## Crystals of space group Cm, band gaps

This table lists the band gaps of 8 crystals of space group Cm, which I calculated with PBEsol+D3(BJ) in PySCF 2.15.1. Before these calculations, the crystal structures were relaxed with PBE+D3(BJ). Unlike the other columns, the mean atomic mass needs no calculation beyond the formula.

<table>
<tr><th>crystal</th><th>mean atomic mass (u)</th><th>band gap (eV)</th></tr>
<tr><td>Bi3SbTe4Se2</td><td>142</td><td>0.148</td></tr>
<tr><td>In6Te5S</td><td>113</td><td>0.209</td></tr>
<tr><td>In6Te4SeS</td><td>109</td><td>0.314</td></tr>
<tr><td>In6Te3Se2S</td><td>105</td><td>0.462</td></tr>
<tr><td>In6Te2Se3S</td><td>101</td><td>0.521</td></tr>
<tr><td>In6Se5S</td><td>93</td><td>0.523</td></tr>
<tr><td>As4Se3S3</td><td>63</td><td>0.737</td></tr>
<tr><td>Sn2SeS3</td><td>69</td><td>0.847</td></tr>
</table>

In this table Sn2SeS3 reaches the largest band gap, 0.847 eV, while Bi3SbTe4Se2 has the smallest band gap, 0.148 eV. Crystals with a larger band gap mostly have a lower mean atomic mass.

Sn2SeS3 has a larger band gap than As4Se3S3 (0.847 eV against 0.737 eV), yet its mean atomic mass is higher (69 u against 63 u). Averaged over the 5 crystals that contain tellurium, the band gap is 0.331 eV. For the rest it is 0.702 eV.